The table below lists the work function and surface energy of 9 films with (110) faces that contain phosphorus. All values were calculated with PBEsol in VASP 6.6.1.

```
crystal        crystal structure    film  work function (eV)  surface energy (J/m²)
TaP(110)                  I4_1md   8.2 Å                 4.1                   2.61
NbP(110)                  I4_1md  10.6 Å                 3.9                   2.51
TaNbP2(110)                 Pmm2   3.5 Å                 4.3                   2.46
WP(110)                   I4_1md   3.4 Å                 4.6                   2.23
LuNiP(110)          half-Heusler  10.2 Å                 3.5                   1.70
SrPd2BiP(110)               I4mm   6.6 Å                 3.6                   0.73
InP(110)               rock salt   3.9 Å                 4.7                   0.60
YPbPS(110)                P4/mmm   8.6 Å                 3.3                   0.56
SnP(110)                    I4mm   5.4 Å                 4.6                   0.47
```

No consistent pattern links the work function to the surface energy here. Of the crystals in the table, InP(110) has the largest work function, at 4.7 eV, and YPbPS(110) has the smallest, at 3.3 eV.